### Crystals that contain carbon and their formation energy, mean nearest-neighbour distance, shear modulus and maximum zone-centre phonon frequency without LO shift

UPET calculations with PET-OMat-S supplied the formation energy, mean nearest-neighbour distance, shear modulus and maximum zone-centre phonon frequency without LO shift of the 11 crystals that contain carbon tabulated below.

| crystal | formation energy (eV/atom) | mean nearest-neighbour distance (Å) | shear modulus (GPa) | max. phonon at Γ, no LO shift (cm⁻¹) |
|---|---|---|---|---|
| Ti4MoAs4C (P3m1) | -0.539 | 2.49 | 59.8 | 526 |
| PrCu3C2 (P6/mmm) | 0.632 | 2.30 | 34.7 | 320 |
| Zr3CN (R-3) | -1.093 | 2.28 | 95.0 | 544 |
| Mo3PC2 (R32) | -0.108 | 2.26 | 145.7 | 494 |
| Nb6C5N (P-31m) | -0.563 | 2.24 | 135.0 | 698 |
| HgRu3C (Pm-3m) | 0.390 | 2.22 | 111.4 | 424 |
| Hf2WMo2C5 (R-3m) | -0.328 | 2.22 | 162.9 | 669 |
| Ti2InCN2 (Cm) | -0.633 | 2.14 | 95.4 | 653 |
| Ni7CuC2 (P4/mmm) | 0.222 | 2.01 | 64.8 | 725 |
| Si7PbC8 (P3m1) | 0.072 | 1.91 | 145.7 | 897 |
| Si4GeC5 (I-4m2) | -0.133 | 1.91 | 172.8 | 891 |

In this set the maximum zone-centre phonon frequency without LO shift is highest for Si7PbC8 (897 cm⁻¹) and lowest for PrCu3C2 (320 cm⁻¹). A larger mean nearest-neighbour distance goes, on the whole, with a lower maximum zone-centre phonon frequency without LO shift. Against the trend, Zr3CN combines a larger mean nearest-neighbour distance than HgRu3C (2.28 Å versus 2.22 Å) with a higher maximum zone-centre phonon frequency without LO shift (544 cm⁻¹ versus 424 cm⁻¹). In the comparison of Nb6C5N with Ti2InCN2, too, the tendency does not hold. With 2.24 Å, Nb6C5N has the larger mean nearest-neighbour distance of the two (Ti2InCN2: 2.14 Å), yet its maximum zone-centre phonon frequency without LO shift of 698 cm⁻¹ is higher than the 653 cm⁻¹ found for Ti2InCN2.